Crystals that contain platinum: calculated density, formation energy and volume per atom

Using r2SCAN+D3(BJ) as implemented in VASP 6.6.1, we computed the density, formation energy and volume per atom of 16 crystals that contain platinum. The table below summarizes these values.

```
crystal     structure  density (g/cm³)  formation energy (eV/atom)  volume per atom (Å³)
PtSnS4           C2/m              5.8                      −0.554                21.112
HfPtSe2S2        P3m1              7.4                      −1.090                22.299
TaPt2SnTe8       P2/m              8.5                      −0.272                27.878
Pt8Te7Se          R3m             11.7                      −0.369                22.423
TaPt2Te6         C2/m              9.2                      −0.327                26.829
HfPt3Se5S3         Pm              8.1                      −0.745                21.525
PtSe2       CdI2 type              9.3                      −0.446                20.958
Pt2SnSe6        P-3m1              8.0                      −0.438                22.759
PtP2        CdI2 type              9.8                      −0.226                14.540
Pt2Se3S        P2_1/m              8.9                      −0.456                20.511
TiPt2Se4S2         Cm              7.2                      −0.735                20.943
TaPtTe5          Cmcm              8.6                      −0.390                27.988
Pt2Se3S          P2/m              8.9                      −0.455                20.582
TaPtSe4         P-3m1              8.6                      −0.652                22.253
Pt3SnTe8         C2/m              9.1                      −0.366                26.302
TaPt2Se4S2       P3m1              8.3                      −0.629                21.221
```

As a rule, though not without exceptions, a higher formation energy goes along with a higher density in this set. The trend does not hold for TaPt2SnTe8 and PtSe2. Although the formation energy of TaPt2SnTe8, −0.272 eV/atom, is higher than that of PtSe2, −0.446 eV/atom, its density is lower, at 8.5 g/cm³ against 9.3 g/cm³. Averaged over the 7 crystals that contain sulfur, the density is 7.8 g/cm³, compared with 9.2 g/cm³ for the remaining ones.